This table holds calculated Fermi velocity and density of states near the Fermi level for 11 crystals of four elements. The method is AM05, and the program is VASP. All structures were first relaxed with PBE. The calculations here then started from them. Mean atomic mass is given for reference. It is determined by the formula, not computed.

| crystal | structure | mean Fermi velocity (×10⁵ m/s) | DOS within 0.2 eV of the Fermi level (states/eV per atom) | mean atomic mass (u) |
|---|---|---|---|---|
| NbMoCN | P3m1 | 3.47 | 0.19 | 53.7 |
| GePbBiP | R3m | 6.86 | 0.39 | 129.9 |
| SnPbBiP | R3m | 6.98 | 0.42 | 141.5 |
| ZnRhIrGe | F-43m | 3.75 | 0.46 | 108.3 |
| TiCdNiCu | P4mm | 4.08 | 0.49 | 70.6 |
| TaNbCN | P3m1 | 3.66 | 0.53 | 75.0 |
| TiGaNiCu | P4mm | 3.35 | 0.56 | 60.0 |
| HfPdWSi | Pmmm | 3.41 | 0.57 | 124.2 |
| NbVCN | P3m1 | 2.72 | 0.68 | 42.5 |
| TiNbCN | P3m1 | 2.41 | 0.76 | 41.7 |
| TiZnNiCu | P4mm | 2.92 | 0.78 | 58.9 |

The density of states near the Fermi level ranges from 0.19 states/eV per atom for NbMoCN up to 0.78 states/eV per atom for TiZnNiCu. Crystals with a higher density of states near the Fermi level mostly have a lower Fermi velocity.

Compare TiCdNiCu and NbMoCN. The density of states near the Fermi level of TiCdNiCu is higher, 0.49 states/eV per atom against 0.19 states/eV per atom, but its Fermi velocity is higher: 4.08 ×10⁵ m/s against 3.47 ×10⁵ m/s. The 4 crystals that contain titanium have a mean density of states near the Fermi level of 0.65 states/eV per atom. The others average 0.46 states/eV per atom.